Results for elastic constant C12 and formation energy of crystals with the zinc-blende structure

For 16 crystals with the zinc-blende structure, the elastic constant C12 and formation energy were calculated with r2SCAN using GPAW, and the values are given below. Unlike the other columns, the mean atomic mass follows directly from the formula.

```json
[
  {"crystal": "TaC", "C12 (GPa)": 179, "mean atomic mass (u)": 96.48, "formation energy (eV/atom)": -0.26},
  {"crystal": "TiC", "C12 (GPa)": 156, "mean atomic mass (u)": 29.94, "formation energy (eV/atom)": -0.36},
  {"crystal": "GeC", "C12 (GPa)": 117, "mean atomic mass (u)": 42.32, "formation energy (eV/atom)": 0.32},
  {"crystal": "SnC", "C12 (GPa)": 97, "mean atomic mass (u)": 65.36, "formation energy (eV/atom)": 0.69},
  {"crystal": "CuSe", "C12 (GPa)": 73, "mean atomic mass (u)": 71.26, "formation energy (eV/atom)": -0.19},
  {"crystal": "GaP", "C12 (GPa)": 64, "mean atomic mass (u)": 50.35, "formation energy (eV/atom)": -0.51},
  {"crystal": "AlAs", "C12 (GPa)": 56, "mean atomic mass (u)": 50.95, "formation energy (eV/atom)": -0.64},
  {"crystal": "CdS", "C12 (GPa)": 55, "mean atomic mass (u)": 72.23, "formation energy (eV/atom)": -0.82},
  {"crystal": "HgS", "C12 (GPa)": 53, "mean atomic mass (u)": 116.33, "formation energy (eV/atom)": -0.26},
  {"crystal": "CdSe", "C12 (GPa)": 47, "mean atomic mass (u)": 95.69, "formation energy (eV/atom)": -0.76},
  {"crystal": "SiSn", "C12 (GPa)": 43, "mean atomic mass (u)": 73.40, "formation energy (eV/atom)": 0.14},
  {"crystal": "GeSn", "C12 (GPa)": 38, "mean atomic mass (u)": 95.67, "formation energy (eV/atom)": 0.03},
  {"crystal": "GaSb", "C12 (GPa)": 38, "mean atomic mass (u)": 95.74, "formation energy (eV/atom)": -0.25},
  {"crystal": "CdTe", "C12 (GPa)": 35, "mean atomic mass (u)": 120.00, "formation energy (eV/atom)": -0.56},
  {"crystal": "HgTe", "C12 (GPa)": 35, "mean atomic mass (u)": 164.09, "formation energy (eV/atom)": -0.23},
  {"crystal": "InSb", "C12 (GPa)": 35, "mean atomic mass (u)": 118.29, "formation energy (eV/atom)": -0.25}
]
```

A steady fall of the elastic constant C12 is found down the group in the series CdS 55 GPa, CdSe 47 GPa, CdTe 35 GPa. Where the mean atomic mass is higher, the elastic constant C12 is mostly lower. One exception is given by TaC, whose mean atomic mass (96.48 u) is higher than that of AlAs (50.95 u) while its elastic constant C12 (179 GPa) is higher than that of AlAs (56 GPa).